For 10 crystals of space group I4/mmm that contain arsenic, the lattice parameter a and density were calculated with SevenNet-l3i5 using SevenNet 0.13.0, and the results are collected in the table. No calculation was needed for the mean atomic mass, which followed from the formula.

```
crystal   mean atomic mass (u)  a (Å)  density (g/cm³)
EuNi2As2                  83.8   4.11             8.13
BaPd2As2                 100.0   4.52             7.57
BaFe2As2                  79.8   3.99             6.60
SrCo2As2                  71.1   3.97             6.40
La2AsO2                   76.9   3.93             6.07
BaZn2As2                  83.6   4.18             5.80
BaSrAs                   100.0   4.93             4.64
Sr4As2O                   73.8   4.88             4.35
BaCaAs                    84.1   4.85             4.18
BaMgAs                    78.9   5.15             3.92
```

On the whole, the lattice parameter a was smaller where the density was higher, although the tendency was not strict. The tendency did not hold for EuNi2As2 and La2AsO2. Although the density of EuNi2As2 was higher (8.13 g/cm³, compared with 6.07 g/cm³), its lattice parameter a came out larger (4.11 Å, compared with 3.93 Å). The largest lattice parameter a in the table was found for BaMgAs (5.15 Å), the smallest lattice parameter a for La2AsO2 (3.93 Å). Along BaMgAs 5.15 Å, BaCaAs 4.85 Å, BaSrAs 4.93 Å, where only one element changed, going down its group, the lattice parameter a showed no steady rise or fall.